The table lists the elastic constant C44, elastic constant C33, bulk modulus and shear modulus of 9 crystals of space group R-3m, all calculated with PBE+D3(BJ) in CP2K.

| crystal | C44 (GPa) | C33 (GPa) | bulk modulus (GPa) | shear modulus (GPa) |
|---|---|---|---|---|
| KBiO2 | 35.73 | 108 | 71.33 | 40.2 |
| MgTl2As2 | 6.45 | 74 | 40.44 | 10.6 |
| RbBiO2 | 33.83 | 113 | 70.12 | 38.2 |
| MgAl2As2 | 29.29 | 127 | 64.31 | 37.9 |
| Sb2Se3 | 32.53 | 50 | 42.24 | 28.0 |
| LiSbO2 | 30.55 | 109 | 78.56 | 28.1 |
| Sb2S3 | 32.07 | 50 | 44.04 | 29.7 |
| LiAsO2 | 45.07 | 157 | 101.85 | 56.8 |
| CsBiO2 | 29.57 | 115 | 68.96 | 36.1 |

LiAsO2 reaches the highest bulk modulus in the table (101.85 GPa), while MgTl2As2 has the lowest (40.44 GPa). The table shows a tendency for the bulk modulus to rise along with the shear modulus. An exception appears between MgAl2As2 (shear modulus 37.9 GPa, bulk modulus 64.31 GPa) and LiSbO2 (shear modulus 28.1 GPa, bulk modulus 78.56 GPa). The shear modulus is higher for MgAl2As2, but its bulk modulus is lower.